# Exercise: minimum direct gaps for crystals that contain hydrogen

We look at 6 crystals that contain hydrogen. The table gives their minimum direct gaps. The values were calculated in VASP with G0W0@PBEsol. Structure relaxation was done earlier, with r2SCAN+D3(BJ). Unlike the other values, the mean atomic mass follows directly from the formula.

| crystal | structure | minimum direct gap (eV) | mean atomic mass (u) |
|---|---|---|---|
| H3SeC4 | P2_1/c | 4.082 | 16.25 |
| H3C4O | P2_1/c | 5.008 | 8.38 |
| H2SeO3 | P1 | 7.024 | 21.50 |
| TeH3C4 | P2_1/c | 3.413 | 22.33 |
| BaP2H4O4 | Ccce | 7.696 | 24.30 |
| H3C4S | P2_1/c | 4.454 | 10.39 |

BaP2H4O4 has the largest minimum direct gap in the table, 7.696 eV. The smallest minimum direct gap belongs to TeH3C4, with 3.413 eV. The minimum direct gap and the mean atomic mass show no clear relation in this table.